## Computed mean nearest-neighbour distance, elastic constant C33 and elastic constant C12 for crystals that contain sulfur

Using UPET with PET-OMAD-S, I obtained the mean nearest-neighbour distance, elastic constant C33 and elastic constant C12 of 10 crystals that contain sulfur, listed in the table below.

```
crystal            mean nearest-neighbour distance (Å)  C33 (GPa)  C12 (GPa)
Cu2HgSiS4 (I-42m)                                2.233       98.5         73
Nb2BiPS4 (P-3m1)                                 2.474      236.7         66
Cd6Te3Se2S (P3m1)                                2.664       75.3         37
Ge2SeS (R-3m)                                    2.705       91.1         34
GePbSeS (R3m)                                    2.779       57.1         32
Sn2Pb5Se2S5 (R3m)                                2.943       67.9         29
ZnPbSeS (P3m1)                                   2.488       67.0         28
SiSn3S8 (R-3m)                                   2.433      108.3         23
KLiS (P4/nmm)                                    2.726       44.4         14
ZrSnS4 (I-4)                                     2.407       21.2          3
```

The elastic constant C12 ranges from 3 GPa for ZrSnS4 to 73 GPa for Cu2HgSiS4. The elastic constant C12 and the elastic constant C33 mostly rise together in this table: a higher elastic constant C12 usually goes with a higher elastic constant C33. For Cd6Te3Se2S and SiSn3S8, the trend is reversed: Cd6Te3Se2S has the higher elastic constant C12 of the two (37 GPa and 23 GPa), but the elastic constant C33 of Cd6Te3Se2S (75.3 GPa) is lower than that of SiSn3S8 (108.3 GPa). Of the crystals in the table, 3 contain tin. Their mean elastic constant C12 is 18 GPa, while that of the others is 41 GPa.